# Crystals of three elements: calculated formation energy, density and minimum direct gap

Here we give the formation energy, density and minimum direct gap for 12 crystals of three elements. These are calculated values, obtained with AM05 in Quantum ESPRESSO.

| crystal | formation energy (eV/atom) | density (g/cm³) | minimum direct gap (eV) |
|---|---|---|---|
| ScTaO4 (I-4m2) | −3.147 | 6.096 | 2.992 |
| ScNbO4 (P-4m2) | −2.933 | 5.329 | 2.181 |
| LaNbO4 (P-4m2) | −2.776 | 6.576 | 2.088 |
| NaNbO3 (P4mm) | −2.452 | 4.358 | 2.572 |
| TiCO4 (F-43m) | −1.987 | 2.094 | 3.849 |
| Ca2SbI (P3m1) | −1.235 | 3.572 | 1.954 |
| BaAg2S2 (P-3m1) | −0.844 | 6.018 | 0.908 |
| ZrCoBi (half-Heusler) | −0.456 | 10.354 | 1.757 |
| Al4As3P (P3m1) | −0.419 | 3.376 | 1.698 |
| ScIn3N4 (P-43m) | −0.337 | 6.079 | 1.172 |
| VFeSb (half-Heusler) | −0.240 | 8.146 | 0.971 |
| TiSiC2 (P6_3mc) | −0.069 | 3.578 | 1.177 |

- The highest formation energy in the table, −0.069 eV/atom, is found for TiSiC2. At the other end, ScTaO4 has the lowest formation energy, −3.147 eV/atom.
- In this set, a higher formation energy generally comes with a smaller minimum direct gap, although the relation is not strict.
- The rule does not hold for every pair. Although TiCO4 has the higher formation energy (−1.987 eV/atom, compared with −2.933 eV/atom for ScNbO4), its minimum direct gap of 3.849 eV is larger than the 2.181 eV of ScNbO4.
- Averaged over the 5 crystals that contain oxygen, the formation energy is −2.659 eV/atom. For the remaining crystals the mean is −0.514 eV/atom.